Listed below are 8 aluminium-doped crystals with their distance to the site's neighbours and maximum atomic spin moment, as obtained from r2SCAN+rVV10 calculations in the unnamed plane-wave code.

\begin{tabular}{lrrrr}
\hline
crystal & crystal structure & defect & mean distance to neighbours (Å) & max. spin moment of an atom (μB) \\
\hline
FeNi3 & Cu3Au type & Al-doped, cell of 32 atoms & 2.4945 & 3.2 \\
Fe3Ge & Fm-3m & Al-doped, cell of 32 atoms & 2.4945 & 2.7 \\
Fe5SiB2 & I4/mcm & Al-doped, cell of 32 atoms & 2.3188 & 2.6 \\
Co & hcp & Al-doped, cell of 36 atoms & 2.5012 & 1.8 \\
NiMoO4 & P2/c & Al-doped, cell of 24 atoms & 1.9200 & 1.6 \\
PbO2 & Pa-3 & Al-doped, cell of 48 atoms & 1.9498 & 0.5 \\
Y2ZnNiO6 & R-3 & Al-doped, cell of 40 atoms & 1.9022 & 0.4 \\
Y2CN2O2 & P6\_3/mmc & Al-doped, cell of 42 atoms & 1.6931 & 0.1 \\
\hline
\end{tabular}

A tendency is seen for the maximum atomic spin moment to be larger where the distance to the site's neighbours is larger. An exception to this tendency is Al-doped Co: its distance to the site's neighbours is larger than that of Al-doped FeNi3 (2.5012 Å against 2.4945 Å), yet its maximum atomic spin moment is smaller (1.8 μB against 3.2 μB). The distance to the site's neighbours ranges from 1.6931 Å for Al-doped Y2CN2O2 to 2.5012 Å for Al-doped Co. The distance to the site's neighbours of Al-doped FeNi3 is 2.4945 Å and that of Al-doped Co is 2.5012 Å, so the two are close in this respect. Their maximum atomic spin moment, however, is 3.2 μB and 1.8 μB respectively.